Table of change in volume per atom and distance to the site's neighbours for point defects in crystals that contain mercury

None of the values in this table are measured. The change in volume per atom and distance to the site's neighbours of these 17 point defects in crystals that contain mercury come from r2SCAN calculations carried out in the unnamed plane-wave code.

| crystal | crystal structure | defect | change in volume (%) | mean distance to neighbours (Å) |
|---|---|---|---|---|
| CdHg2Se2S | Cmc2_1 | Cl-doped, cell of 36 atoms | 2.0 | 2.8946 |
| MgZn3Hg2S6 | Cm | Ga-doped, cell of 24 atoms | 1.7 | 2.3163 |
| Zn2CdHgS4 | P3m1 | Ga-doped, cell of 32 atoms | 1.4 | 2.3944 |
| ZnCd3HgSe5 | Cm | Bi-doped, cell of 40 atoms | 1.3 | 2.7983 |
| HgS | zinc blende | 3.7% Cl | 1.1 | 2.9129 |
| GaCuHg2S4 | I-4 | In-doped, cell of 32 atoms | 1.0 | 2.5226 |
| Mg2ZnCd2HgTe6 | C2 | In-doped, cell of 36 atoms | 1.0 | 2.8775 |
| Ag2HgSiS4 | I-42m | In-doped, cell of 32 atoms | 0.9 | 2.6265 |
| Cu2HgSnS4 | I-42m | Sb-doped, cell of 32 atoms | 0.8 | 2.5480 |
| CuAgHgSiSe4 | I-4 | Cd-doped, cell of 32 atoms | −0.1 | 2.6948 |
| Ga2HgS4 | I-4 | Al-doped, cell of 35 atoms | −0.3 | 2.2961 |
| ZnHg3Se2S2 | Pmm2 | P-doped, cell of 32 atoms | −0.3 | 2.4430 |
| HgPt5P | P4/mmm | Fe-doped, cell of 28 atoms | −0.4 | 2.8465 |
| GaInHgTe4 | I-4 | Si-doped, cell of 35 atoms | −1.0 | 2.5789 |
| MgHgTe2 | I-42d | 25% Ag | −1.0 | 2.7632 |
| Hg3TeS2 | P3m1 | Zn-doped, cell of 24 atoms | −2.1 | 2.4817 |
| ZnCdHg4Se6 | Cm | 16.7% P | −2.9 | 2.4346 |

In this table there is no clear relation between distance to the site's neighbours and change in volume per atom.